Table of surface energy, density of states near the Fermi level and work function for films that contain ruthenium

This table covers 12 films that contain ruthenium. For each it gives surface energy, density of states near the Fermi level and work function, as calculated with PBE using GPAW.

| crystal | crystal structure | film | surface energy (J/m²) | DOS within 0.2 eV of the Fermi level (states/eV per atom) | work function (eV) |
|---|---|---|---|---|---|
| Al2CoRu(110) | Heusler | 4.2 Å | 2.32 | 1.6 | 4.76 |
| AlAgRhRu(110) | F-43m | 8.7 Å | 1.52 | 1.5 | 4.62 |
| IrRu(110) | P4/mmm | 7.7 Å | 3.04 | 1.3 | 5.24 |
| Ti2RuRe(110) | Heusler | 4.4 Å | 2.55 | 1.1 | 4.44 |
| RuRe(10-10) | P-3m1 | 9.5 Å | 2.90 | 0.9 | 4.69 |
| RuO2(001) | rutile | 4.7 Å | 1.93 | 0.7 | 4.50 |
| LuRuS2(11-20) | R-3m | 7.7 Å | 0.70 | 0.7 | 3.96 |
| PtRuO4(100) | Cmmm | 6.4 Å | 1.13 | 0.6 | 6.27 |
| TaAlRu2(110) | P4/mmm | 8.8 Å | 2.36 | 0.6 | 4.65 |
| NiRuSi4(101) | P4/mmm | 6.4 Å | 1.06 | 0.4 | 4.97 |
| BaCuRuAs2(100) | I-4m2 | 6.2 Å | 0.69 | 0.4 | 3.20 |
| ZnRuB4(110) | Pmm2 | 4.9 Å | 0.70 | 0.3 | 4.41 |

The density of states near the Fermi level ranges from 0.3 states/eV per atom for ZnRuB4(110) to 1.6 states/eV per atom for Al2CoRu(110). Where the density of states near the Fermi level is higher, the surface energy is mostly higher as well. This does not hold for Al2CoRu(110) and RuRe(10-10). Al2CoRu(110) has the higher density of states near the Fermi level of the two, 1.6 states/eV per atom against 0.9 states/eV per atom. Its surface energy of 2.32 J/m² is lower than the 2.90 J/m² of RuRe(10-10). AlAgRhRu(110) and TaAlRu2(110) likewise do not follow the tendency. With 1.5 states/eV per atom, the density of states near the Fermi level of AlAgRhRu(110) is higher than the 0.6 states/eV per atom of TaAlRu2(110). Its surface energy of 1.52 J/m² is nonetheless lower than 2.36 J/m². Crystals that contain aluminium, 3 of them, have a mean density of states near the Fermi level of 1.2 states/eV per atom. The remaining ones have a mean of 0.7 states/eV per atom.